Computed with rev-vdW-DF2 (VASP 6.6.1): density of states near the Fermi level and formation energy for 8 crystals that contain magnesium.

```
crystal       structure  DOS within 0.2 eV of the Fermi level (states/eV per atom)  formation energy (eV/atom)
Mg2ZnCdO4          P4mm                                                       0.04                     -1.7029
Mg2Zn2Te2SeS       P4mm                                                       0.13                     -0.6983
MgCdSe2            P4mm                                                       0.15                     -0.4731
Mg2CuGeO4            Cm                                                       0.32                     -1.8692
MgGaAgPt          F-43m                                                       0.32                     -0.3373
MgCu3S4            P4mm                                                       0.34                     -0.3224
MgIrAs2             R3m                                                       0.54                      0.0390
MgReAs2             R3m                                                       0.88                      0.3571
```

The formation energy and the density of states near the Fermi level tend to move together: higher formation energy, higher density of states near the Fermi level. Mg2Zn2Te2SeS and Mg2CuGeO4 go against this: Mg2Zn2Te2SeS has the higher formation energy (-0.6983 eV/atom vs -1.8692 eV/atom), yet its density of states near the Fermi level is lower (0.13 states/eV per atom vs 0.32 states/eV per atom).

Calculations like these don't show whether all of these crystals can be made, and some exist only on paper.